# Calculated values: substitution energy and change in volume per atom of point defects in crystals that contain zinc

The table lists the substitution energy and change in volume per atom of 9 point defects in crystals that contain zinc, calculated with MACE-MPA-0 in MACE 0.3.16.

| crystal | crystal structure | defect | substitution energy (eV) | change in volume (%) |
|---|---|---|---|---|
| ZnGeN2 | Pna2_1 | Au-doped, cell of 32 atoms | 3.482 | 1.500 |
| ZnAl2O4 | spinel | Ga-doped, cell of 28 atoms | 0.246 | -1.279 |
| ZnSnO3 | R-3 | B-doped, cell of 40 atoms | -0.133 | 0.448 |
| ZnIn2SnAs4 | I-42m | Ge-doped, cell of 32 atoms | 0.732 | 0.058 |
| MgZn3Hg2S6 | Cm | Ga-doped, cell of 24 atoms | 0.322 | 0.023 |
| ZnCdTe2 | R3m | Ga-doped, cell of 28 atoms | 0.548 | -1.372 |
| ZnS | zinc blende | Br-doped, cell of 32 atoms | 0.363 | 1.039 |
| ZnCd2S3 | P3m1 | Al-doped, cell of 36 atoms | -0.246 | -0.388 |
| HfZn2 | cubic Laves | Zr-doped, cell of 24 atoms | -0.247 | 0.238 |

Among the crystals listed, Au-doped ZnGeN2 has the highest substitution energy, at 3.482 eV, and Zr-doped HfZn2 the lowest substitution energy, at -0.247 eV. No consistent trend connects the substitution energy with the change in volume per atom in this table.